Crystals of three elements: bulk modulus, maximum zone-centre phonon frequency without LO shift and elastic constant C13

The bulk modulus, maximum zone-centre phonon frequency without LO shift and elastic constant C13 given here for 11 crystals of three elements are computed values. They come from SevenNet-l3i5+D3(BJ) calculations carried out with SevenNet.

| crystal | bulk modulus (GPa) | max. phonon at Γ, no LO shift (cm⁻¹) | C13 (GPa) |
|---|---|---|---|
| Ca2I3Br (P3m1) | 14 | 201.2 | 7.91 |
| Cs3CdCl5 (I4/mcm) | 12 | 267.2 | 10.28 |
| Cd3Br4F2 (I4/mmm) | 29 | 450.7 | 11.56 |
| Ge2SeS3 (P3m1) | 38 | 342.1 | 12.89 |
| Ga4Se3S (P3m1) | 36 | 300.3 | 13.36 |
| In4Se3S (P3m1) | 30 | 263.4 | 13.59 |
| Zr2SeS3 (P3m1) | 39 | 363.0 | 14.92 |
| Zn2PBr (P3m1) | 39 | 348.4 | 15.58 |
| GeSeS (P3m1) | 37 | 323.0 | 15.93 |
| HfSeS (P3m1) | 44 | 318.7 | 17.53 |
| GaInS3 (R32) | 85 | 341.9 | 53.35 |

Crystals with a higher bulk modulus tend to have a higher elastic constant C13. The trend is not strict. An example against the trend is Ge2SeS3. Its bulk modulus of 38 GPa exceeds the 30 GPa of In4Se3S. Its elastic constant C13 of 12.89 GPa is nonetheless lower than that of In4Se3S, which is 13.59 GPa. The elastic constant C13 of GaInS3 is the highest in this set, at 53.35 GPa. At the other end, Ca2I3Br has an elastic constant C13 of 7.91 GPa.